The table lists the lattice parameter b, lattice parameter a and formation energy of 6 crystals of space group P2/m that contain rhenium, as calculated with PBEsol in the unnamed code.

```json
[
  {"crystal": "ReW3", "b (Å)": 4.4349, "a (Å)": 2.72, "formation energy (eV/atom)": 0.06},
  {"crystal": "ReW6Mo", "b (Å)": 4.4442, "a (Å)": 2.72, "formation energy (eV/atom)": 0.03},
  {"crystal": "Nb2VRe", "b (Å)": 4.4243, "a (Å)": 2.75, "formation energy (eV/atom)": -0.14},
  {"crystal": "TiNb2Re", "b (Å)": 4.5156, "a (Å)": 2.81, "formation energy (eV/atom)": -0.17},
  {"crystal": "TaNb2Re", "b (Å)": 4.5385, "a (Å)": 2.81, "formation energy (eV/atom)": -0.17},
  {"crystal": "ZrNb2Re", "b (Å)": 4.5391, "a (Å)": 2.91, "formation energy (eV/atom)": -0.07}
]
```

The largest lattice parameter b in the table is found for ZrNb2Re (4.5391 Å), the smallest for Nb2VRe (4.4243 Å). Where the lattice parameter b is larger, the lattice parameter a is usually larger too. This does not hold for ReW6Mo and Nb2VRe. The lattice parameter b of ReW6Mo is larger, 4.4442 Å against 4.4243 Å, while its lattice parameter a is smaller, 2.72 Å against 2.75 Å.